Band gaps across crystals that contain tellurium

Calculations with r2SCAN+D4 in the unnamed plane-wave code supplied the band gaps shown for the 9 crystals that contain tellurium in this table. The mean atomic mass in the table is not a calculated result but follows directly from the chemical formula.

```json
[
  {"crystal": "TeO2 (P2_12_12_1)", "band gap (eV)": 3.5, "mean atomic mass (u)": 53.2},
  {"crystal": "TeO2 (P4_12_12)", "band gap (eV)": 3.5, "mean atomic mass (u)": 53.2},
  {"crystal": "Na2Te (antifluorite)", "band gap (eV)": 2.7, "mean atomic mass (u)": 57.9},
  {"crystal": "TeO2 (Pbca)", "band gap (eV)": 2.6, "mean atomic mass (u)": 53.2},
  {"crystal": "HgTe (P3_121)", "band gap (eV)": 0.8, "mean atomic mass (u)": 164.1},
  {"crystal": "GeSb4Te7 (P-3m1)", "band gap (eV)": 0.4, "mean atomic mass (u)": 121.1},
  {"crystal": "Sb2Te3 (tetradymite)", "band gap (eV)": 0.3, "mean atomic mass (u)": 125.3},
  {"crystal": "SnTe (zinc blende)", "band gap (eV)": 0.1, "mean atomic mass (u)": 123.2},
  {"crystal": "CdTe (rock salt)", "band gap (eV)": 0.0, "mean atomic mass (u)": 120.0}
]
```

A mean band gap of 3.2 eV is found for the 3 crystals that contain oxygen, compared with 0.7 eV for all other entries. The band gap and the mean atomic mass largely move against each other, and a lower mean atomic mass is found mostly among the crystals whose band gap is larger. Compare HgTe with CdTe. The former has the larger band gap, 0.8 eV against 0.0 eV, but its mean atomic mass is higher, 164.1 u against 120.0 u.